All values of band gap and mean nearest-neighbour distance in this table come from MS-PBEl calculations performed with VASP 6.6.1 on 13 crystals that contain oxygen.

| crystal | structure | band gap (eV) | mean nearest-neighbour distance (Å) |
|---|---|---|---|
| BaGa2SnO6 | P4/mmm | 0.0 | 2.0795 |
| BaZrO3 | cubic perovskite | 3.5 | 2.2880 |
| TiGeO4 | I-4m2 | 2.8 | 1.9069 |
| In2O3 | R-3c | 1.3 | 2.1519 |
| AlGa2Ag3O6 | C2/m | 1.0 | 1.9920 |
| CoNiO2 | R-3m | 0.0 | 1.8491 |
| Li3AlGa2O6 | P-31m | 4.8 | 2.0077 |
| LaAuO3 | cubic perovskite | 0.0 | 2.2444 |
| Zr3SnO8 | I-42m | 4.0 | 2.0464 |
| InWO4 | Cmmm | 0.0 | 1.9918 |
| Ga2O3 | R-3c | 2.8 | 1.9425 |
| Al2O3 | R-3c | 6.6 | 1.8682 |
| ZrTiO4 | I-4m2 | 2.6 | 1.9975 |

For these entries, knowing the mean nearest-neighbour distance does not allow the band gap to be judged in any clear way. Splitting the table into the 3 crystals that contain aluminium and the rest gives mean values of band gap of 4.1 eV and 1.7 eV, respectively. The series Al2O3 6.6 eV, Ga2O3 2.8 eV, In2O3 1.3 eV shows a steady fall of the band gap as one element is exchanged for those below it in its group.